Calculated volume per atom and band gap of crystals of space group Cm

The volume per atom and band gap in this table belong to 9 crystals of space group Cm and result from calculations with PBE+D3 in CP2K. The column with the mean atomic mass follows from the formula and does not depend on the calculations.

```
crystal       volume per atom (Å³)  band gap (eV)  mean atomic mass (u)
Ga4SbAs5                     24.31            0.0                    78
Ga4In2As3N3                  18.39            0.0                    65
AlGa2InO6                    11.40            1.7                    38
AlGa2InS6                    20.30            1.0                    47
Bi3SbTe3Se2S                 31.12            0.3                   132
Al4SbAs2P                    23.92            0.9                    51
AlGa6InAs6P2                 23.36            0.4                    67
AlGa2InSe6                   23.92            0.4                    76
In6Sb5As                     34.72            0.0                   114
```

Go down the group in AlGa2InO6 1.7 eV, AlGa2InS6 1.0 eV, AlGa2InSe6 0.4 eV, and the band gap decreases each time. Sort the table by band gap, and the mean atomic mass mostly decreases along it. The tendency breaks for Bi3SbTe3Se2S and Ga4SbAs5. With 0.3 eV against 0.0 eV, the band gap of Bi3SbTe3Se2S is larger, yet its mean atomic mass (132 u) is higher than that of Ga4SbAs5 (78 u). If you average the band gap over the 5 crystals that contain aluminium, you get 0.9 eV. For the remaining crystals you get 0.1 eV.